For 6 films with (010) faces, the table gives the ionisation energy, electron affinity and band gap. The values come from calculations with r2SCAN+D4, carried out in VASP. The calculations start from structures relaxed with another method, PBEsol.

```
crystal,crystal structure,film,ionisation energy (eV),electron affinity (eV),band gap (eV)
Al2GaInN4(010),Cm,8.1 Å,5.7,3.82,1.84
CdBiBrO2(010),P2_1/m,8.4 Å,6.6,3.23,3.32
Zn3Hg2SeS4(010),Imm2,7.9 Å,5.5,4.21,1.32
Ag2Te(010),P2_1/c,8.8 Å,4.9,4.72,0.16
Sr2CN2Cl2(010),C2/m,10.6 Å,4.8,1.07,3.76
BiSb3Te4Se2(010),Cm,6.3 Å,4.8,4.57,0.26
```

The order by band gap is the exact reverse of the order by electron affinity. Among these crystals, Sr2CN2Cl2(010) reaches the largest band gap. The crystal with the smallest band gap is Ag2Te(010).